Formation energy, volume per atom and density in a set of crystals of space group P3m1

Calculations with SevenNet-l3i5, run in SevenNet, provide the formation energy, volume per atom and density of the 11 crystals of space group P3m1 listed below. Mean atomic masses are fixed by the chemical formula and therefore require no calculation.

```
crystal     mean atomic mass (u)  formation energy (eV/atom)  volume per atom (Å³)  density (g/cm³)
MgZn2Cd3O6                 49.02                      -1.379                  14.6             5.56
MgGeN2                     31.24                      -0.411                  12.3             4.21
TiNbCo8W2                  81.66                      -0.227                  12.2            11.07
K2Ge2CS                    44.59                       0.042                  21.5             3.45
RbNaGeF6                   32.79                      -2.737                  17.0             3.20
TiNb2CN2                   45.62                      -1.023                  10.7             7.08
MnCr2CoGe2                 60.52                      -0.112                  12.4             8.08
TiTa2AlCo8                 75.68                      -0.312                  12.4            10.17
LaY2ScO6                   45.77                      -3.398                  13.9             5.47
TiSn3O8                    44.33                      -1.683                  28.5             2.58
Al2SbAs                    62.66                      -0.295                  26.9             3.86
```

A larger volume per atom is usually accompanied by a lower density in this table. Not every crystal fits. MgZn2Cd3O6 has a larger volume per atom than MgGeN2 (14.6 Å³ against 12.3 Å³), but a higher density (5.56 g/cm³ against 4.21 g/cm³). Because the atoms of MgZn2Cd3O6 weigh 49.02 u on average, compared with 31.24 u for MgGeN2, MgZn2Cd3O6 is denser even though its volume per atom is larger. With volumes per atom of 12.3 Å³ and 12.2 Å³, MgGeN2 and TiNbCo8W2 are almost alike in this respect, whereas their densities, 4.21 g/cm³ and 11.07 g/cm³, are clearly apart.

Calculations of this kind do not show whether all of these crystals can be made, and some of them exist only on paper.